Below are calculated mean nearest-neighbour distance and surface energy for 14 films with (010) faces. The method throughout is PET-OMAD-S, and the code is UPET.

```
crystal          crystal structure    film  mean nearest-neighbour distance (Å)  surface energy (J/m²)
PbCl2(010)                    Pnma   4.5 Å                                2.802                   0.08
NbTe2(010)                    C2/m   7.2 Å                                2.660                   0.72
PtI2(010)                   P2_1/c  17.0 Å                                2.602                   0.44
Ga2Te3(010)                     Cc  14.2 Å                                2.584                   0.36
HfNi(010)                     Cmcm   9.7 Å                                2.583                   1.61
ZrSi(010)                     Pnma   9.4 Å                                2.552                   1.97
AlGaIn4As6(010)                 Cm   6.3 Å                                2.540                   0.58
Al2CuAg(010)                    Cm   5.9 Å                                2.539                   1.21
ZnCd2Te2S(010)                  Cm   6.6 Å                                2.469                   0.32
Ga2InAs3(010)               Cmc2_1  10.6 Å                                2.459                   0.53
Pt4SiGe(010)                  C2/m   8.0 Å                                2.416                   1.65
Zr2HfMoC4(010)                  Cm   4.9 Å                                2.139                   3.31
Si2GeN4(010)                P2_1/m   7.5 Å                                1.706                   2.55
SiGeN2O(010)                    Cm   4.5 Å                                1.684                   2.08
```

No crystal in the table has a mean nearest-neighbour distance above that of PbCl2(010) (2.802 Å) or below that of SiGeN2O(010) (1.684 Å). Crystals with a larger mean nearest-neighbour distance tend to have a lower surface energy, though this is a tendency and not a strict rule.

An exception to watch for is NbTe2(010). Its mean nearest-neighbour distance of 2.660 Å is above the 2.469 Å of ZnCd2Te2S(010), and still its surface energy (0.72 J/m²) is higher than that of ZnCd2Te2S(010) (0.32 J/m²). Although Ga2Te3(010) and ZrSi(010) are close in mean nearest-neighbour distance (2.584 Å and 2.552 Å), they are well apart in surface energy (0.36 J/m² and 1.97 J/m²).